Below are the bulk modulus and mean nearest-neighbour distance of 14 crystals of two elements. All values come from calculations with PBEsol in the unnamed code.

| crystal | bulk modulus (GPa) | mean nearest-neighbour distance (Å) |
|---|---|---|
| NbP (I4_1md) | 202 | 2.5188 |
| W4C3 (Cmmm) | 380 | 2.1432 |
| AgPt (P4/mmm) | 191 | 2.7513 |
| MnNi (CsCl type) | 178 | 2.4842 |
| HfSe2 (P2_1/c) | 58 | 2.6447 |
| NiCu3 (Cu3Au type) | 184 | 2.4985 |
| Nb3Ge (Pm-3n) | 188 | 2.6277 |
| ThP (CsCl type) | 115 | 3.0376 |
| In5Ag (P4/mmm) | 50 | 3.1103 |
| LaPd5 (P6/mmm) | 150 | 2.7312 |
| Th2Pd (I4/mcm) | 93 | 3.0251 |
| Mg7Cd (P-6m2) | 40 | 3.1280 |
| ScFe2 (cubic Laves) | 156 | 2.5578 |
| Pd4W (I4/m) | 245 | 2.7000 |

Crystals with a higher bulk modulus mostly have a smaller mean nearest-neighbour distance. The tendency does not hold for Pd4W and MnNi. Of the two, Pd4W has the higher bulk modulus (245 GPa against 178 GPa), while its mean nearest-neighbour distance is larger: 2.7000 Å against 2.4842 Å. Another exception is AgPt compared with ScFe2. Although the bulk modulus of AgPt is higher (191 GPa versus 156 GPa), its mean nearest-neighbour distance (2.7513 Å) is larger than that of ScFe2 (2.5578 Å). The mean nearest-neighbour distance ranges from 2.1432 Å for W4C3 to 3.1280 Å for Mg7Cd.